Results for point defects in crystals that contain antimony: maximum shift of a host atom and outward shift of the neighbours

Calculations with PBE in VASP 6.6.1 provided the maximum shift of a host atom and outward shift of the neighbours of 15 point defects in crystals that contain antimony, which are listed in the table below.

| crystal | crystal structure | defect | max. shift of a host atom (Å) | mean outward shift of neighbours (Å) |
|---|---|---|---|---|
| Fe2SbAsO6 | R3m | Fe vacancy (6-fold site), cell of 29 atoms | 0.33 | 0.2 |
| CoSb3 | Im-3 | Sb-on-Co antisite, cell of 32 atoms | 0.34 | 0.3 |
| RuSb2 | Pnnm | Sb vacancy, cell of 23 atoms | 0.31 | 0.1 |
| ScSb | rock salt | Sc-on-Sb antisite, cell of 32 atoms | 0.98 | 0.1 |
| AlGa2Sb3 | P3m1 | Ga vacancy (site 1 of 2), cell of 23 atoms | 0.30 | -0.3 |
| BiSbO4 | C2/c | Sb-on-Bi antisite, cell of 36 atoms | 0.09 | 0.0 |
| In5Sb3As2 | R3m | Sb vacancy (site 1 of 3), cell of 29 atoms | 0.67 | -0.2 |
| MgAgSb | P4/nmm | Ag vacancy, cell of 23 atoms | 0.14 | 0.0 |
| Sb2Se3 | – | Se vacancy (site 2 of 3), sheet, cell of 29 atoms | 0.32 | -0.1 |
| NbFeSb | half-Heusler | Sb vacancy, cell of 23 atoms | 0.02 | 0.0 |
| GaInSbAs | R3m | As-on-In antisite, cell of 28 atoms | 0.04 | 0.0 |
| Al4InSb5 | R3m | Al vacancy (site 2 of 4), cell of 29 atoms | 0.27 | -0.2 |
| TiPbSb2 | R3m | Pb vacancy, cell of 27 atoms | 0.69 | -0.4 |
| GaIn4Sb3P2 | R3m | P vacancy (next to 4 In), cell of 29 atoms | 0.61 | -0.1 |
| AlInSbP | Pmm2 | P-on-Al antisite, cell of 32 atoms | 0.23 | 0.0 |

Of all entries, the Sc-on-Sb antisite in ScSb shows the largest maximum shift of a host atom and the Sb vacancy in NbFeSb the smallest, with values of 0.98 Å and 0.02 Å. Here the outward shift of the neighbours varies without clear regard to the maximum shift of a host atom.